**Films with (11-20) faces: calculated surface energy and mean nearest-neighbour distance**

For 16 films with (11-20) faces, the following table gives the surface energy and mean nearest-neighbour distance. These values come from calculations with SevenNet-l3i5, carried out in SevenNet.

| crystal | crystal structure | film | surface energy (J/m²) | mean nearest-neighbour distance (Å) |
|---|---|---|---|---|
| TaSiC2(11-20) | P3m1 | 4.8 Å | 1.7 | 1.90 |
| LaLuO3(11-20) | P3m1 | 7.5 Å | 0.9 | 2.18 |
| Ca2BrN(11-20) | R-3m | 7.3 Å | 0.6 | 2.46 |
| GaInAs2(11-20) | P3m1 | 8.4 Å | 0.4 | 2.52 |
| CaClF(11-20) | P6_3/mmc | 7.9 Å | 0.4 | 2.43 |
| LiTaO3(11-20) | R3c | 10.4 Å | 1.1 | 1.91 |
| BaHgO2(11-20) | R-3m | 4.2 Å | 0.3 | 2.12 |
| MgRuN2(11-20) | R3m | 6.5 Å | 0.6 | 1.89 |
| B2PN(11-20) | R3m | 4.3 Å | 0.3 | 1.61 |
| NiCu(11-20) | WC type | 3.7 Å | 1.9 | 2.38 |
| ScGaO3(11-20) | R-3 | 10.4 Å | 1.2 | 1.97 |
| CoRh(11-20) | WC type | 3.9 Å | 2.2 | 2.44 |
| ScInCdO4(11-20) | R3m | 5.2 Å | 1.0 | 2.07 |
| CoCu(11-20) | WC type | 7.4 Å | 1.9 | 2.37 |
| Ru(11-20) | hcp | 8.2 Å | 3.0 | 2.61 |
| BeGeAs2(11-20) | R3m | 7.6 Å | 0.6 | 2.29 |

The two ends of the table in mean nearest-neighbour distance are Ru(11-20), with 2.61 Å, and B2PN(11-20), with 1.61 Å, the former having the largest mean nearest-neighbour distance and the latter the smallest mean nearest-neighbour distance. In this table, the mean nearest-neighbour distance and the surface energy show no clear relation to each other. A close similarity in mean nearest-neighbour distance does not guarantee one in surface energy. TaSiC2(11-20) (1.90 Å) and MgRuN2(11-20) (1.89 Å) are a case in point, with a surface energy of 1.7 J/m² and 0.6 J/m².